Using UPET 0.3.1, PET-OMAD-S calculations were carried out for 6 crystals of space group P-4. The table holds their calculated transverse speed of sound and lattice parameter c.

```
crystal      transverse speed of sound (km/s)   c (Å)
Ti3Si5C8                                 4.79   8.957
Zn4Si3GeN8                               4.55   8.423
Ta3Si5C8                                 3.49   9.032
Hf3Si5C8                                 3.15   9.082
GaCuSeS                                  2.47  10.781
ZnHgSiSe2S2                              1.94  11.251
```

Where the lattice parameter c was larger, the transverse speed of sound was usually lower. Ti3Si5C8 (lattice parameter c 8.957 Å, transverse speed of sound 4.79 km/s) and Zn4Si3GeN8 (lattice parameter c 8.423 Å, transverse speed of sound 4.55 km/s) did not fit: the crystal with the larger lattice parameter c had the higher transverse speed of sound. The lattice parameter c hardly differed between Ti3Si5C8 (8.957 Å) and Ta3Si5C8 (9.032 Å), while the transverse speed of sound did: 4.79 km/s against 3.49 km/s. Ti3Si5C8 had the highest transverse speed of sound, at 4.79 km/s, and ZnHgSiSe2S2 the lowest, at 1.94 km/s.